## Lattice parameter a and transverse speed of sound for a set of crystals of space group Fm-3m that contain fluorine

The lattice parameter a and transverse speed of sound of 6 crystals of space group Fm-3m that contain fluorine were calculated with MACE 0.3.16 at the MACE-MPA-0 level and are collected in the table.

| crystal | a (Å) | transverse speed of sound (km/s) |
|---|---|---|
| ZrMnF6 | 8.3634 | 2.914 |
| Cs2TlMoF6 | 9.6848 | 1.286 |
| ZrCoF6 | 8.1770 | 2.859 |
| ZrZnF6 | 8.1894 | 2.990 |
| Cs2NaMoF6 | 9.0819 | 2.138 |
| ZrNiF6 | 8.0931 | 3.415 |

At the top end, Cs2TlMoF6 reaches a lattice parameter a of 9.6848 Å, and at the bottom end ZrNiF6 has 8.0931 Å. The transverse speed of sound generally runs against the lattice parameter a: where one is larger, the other is usually lower. Not every pair fits. ZrMnF6 has a lattice parameter a of 8.3634 Å and ZrCoF6 one of 8.1770 Å, yet the transverse speed of sound of ZrMnF6 (2.914 km/s) is higher than that of ZrCoF6 (2.859 km/s).